## Crystals of space group P-43m: band gap, density and minimum optical phonon frequency

Calculations with WC in SIESTA provided the band gap, density and minimum optical phonon frequency of 9 crystals of space group P-43m, which are summarized in the table below. Note on the table: the mean atomic mass follows from the formula and is not an output of the calculations.

| crystal | band gap (eV) | density (g/cm³) | mean atomic mass (u) | min. optical phonon at Γ (cm⁻¹) |
|---|---|---|---|---|
| Ta4GeC3 | 0.0 | 10.806 | 104 | 94.5 |
| Hg3PbTe4 | 0.3 | 7.477 | 165 | 18.7 |
| Si3Bi4 | 0.0 | 7.025 | 131 | 37.9 |
| VCu3Te4 | 0.5 | 6.442 | 94 | 49.6 |
| Nb4GeC3 | 0.0 | 6.169 | 60 | 108.9 |
| VCu3Se4 | 0.8 | 5.520 | 70 | 62.1 |
| AlIn3P4 | 1.2 | 4.205 | 62 | 63.5 |
| VCu3S4 | 1.1 | 4.049 | 46 | 88.2 |
| Si4GeC3 | 0.0 | 3.576 | 28 | 198.5 |

The highest minimum optical phonon frequency in the table belongs to Si4GeC3, at 198.5 cm⁻¹, and the lowest to Hg3PbTe4, at 18.7 cm⁻¹. When the crystals are compared pairwise, the one with the higher minimum optical phonon frequency mostly has the lower mean atomic mass.

An exception is found in Ta4GeC3 and VCu3Se4. The minimum optical phonon frequency is 94.5 cm⁻¹ for Ta4GeC3 and 62.1 cm⁻¹ for VCu3Se4, so Ta4GeC3 has the higher minimum optical phonon frequency, while its mean atomic mass, 104 u, is higher than that of VCu3Se4, 70 u. The mean minimum optical phonon frequency is 53.3 cm⁻¹ for the crystals outside the group of 3 that contain germanium, and 134.0 cm⁻¹ within that group. Each step down the group in the series VCu3S4 88.2 cm⁻¹, VCu3Se4 62.1 cm⁻¹, VCu3Te4 49.6 cm⁻¹ brings a lower value of the minimum optical phonon frequency.